Below are the density of states near the Fermi level and Fermi velocity of 12 crystals that contain carbon. The values are results of r2SCAN calculations carried out with VASP 6.6.1. The calculations used crystal structures relaxed with PBE. The column of mean atomic mass is derived from the formula of each crystal rather than calculated.

```
crystal	mean atomic mass (u)	DOS within 0.2 eV of the Fermi level (states/eV per atom)	mean Fermi velocity (×10⁵ m/s)
HfNbCN (R3m)	74.4	0.325	6.702
Ta2CN (Imm2)	97.0	0.517	3.532
NbSiC2 (R3m)	36.3	0.442	3.415
TaWC (P3m1)	125.6	0.324	6.893
Ti2CN (Imm2)	30.4	0.567	2.863
TiWCN (R3m)	64.4	0.316	6.419
WSiC2 (R3m)	59.0	0.392	3.424
TaSiC2 (R3m)	58.3	0.369	3.712
Ti2CN (P4/mmm)	30.4	0.305	6.258
TiNbSiC (P4/mmm)	45.2	0.429	5.234
TaNbCN (P3m1)	75.0	0.508	3.778
GeSnPbC (Pmm2)	102.6	0.311	6.677
```

Crystals with a higher Fermi velocity mostly have a lower density of states near the Fermi level. HfNbCN has a higher Fermi velocity than Ti2CN (P4/mmm) (6.702 ×10⁵ m/s against 6.258 ×10⁵ m/s), but its density of states near the Fermi level is higher (0.325 states/eV per atom against 0.305 states/eV per atom). The Fermi velocity of TaSiC2 is 3.712 ×10⁵ m/s and that of TaNbCN is 3.778 ×10⁵ m/s, almost equal. Their densities of states near the Fermi level differ clearly, 0.369 states/eV per atom against 0.508 states/eV per atom. The highest density of states near the Fermi level in the table is that of Ti2CN (Imm2), 0.567 states/eV per atom, and the lowest is that of Ti2CN (P4/mmm), 0.305 states/eV per atom. Calculations of this kind do not show whether all of these crystals can be made. Some of them exist only on paper.